The table below lists the electron affinity, ionisation energy and minimum direct gap of 6 films that contain silicon. All values were calculated with PBE+D3(BJ) in VASP. All structures were first relaxed with LDA. Only then were the listed properties calculated, with a different method.

| crystal | crystal structure | film | electron affinity (eV) | ionisation energy (eV) | minimum direct gap (eV) |
|---|---|---|---|---|---|
| Si2GeN4(010) | P2_1/m | 4.4 Å | 5.11 | 5.836 | 0.8 |
| SiGe2C(11-20) | R3m | 3.5 Å | 4.13 | 4.843 | 1.0 |
| SiGeSn2(11-20) | R3m | 8.4 Å, H-capped | 3.68 | 4.479 | 1.0 |
| SiC(110) | zinc blende | 9.2 Å, H-capped | 3.10 | 5.106 | 2.0 |
| SiGe3(10-10) | P6_3mc | 3.4 Å, H-capped | 3.08 | 4.842 | 1.8 |
| MgSiO3(10-11) | R-3 | 11.7 Å | 2.08 | 5.503 | 3.4 |

As a rule, crystals with a larger electron affinity have a smaller minimum direct gap, though the tendency is not strict. One exception is SiC(110). Its electron affinity is larger than that of SiGe3(10-10) (3.10 eV against 3.08 eV), yet its minimum direct gap is larger (2.0 eV against 1.8 eV). Among these crystals the electron affinity is largest for Si2GeN4(010) and smallest for MgSiO3(10-11), with values of 5.11 eV and 2.08 eV.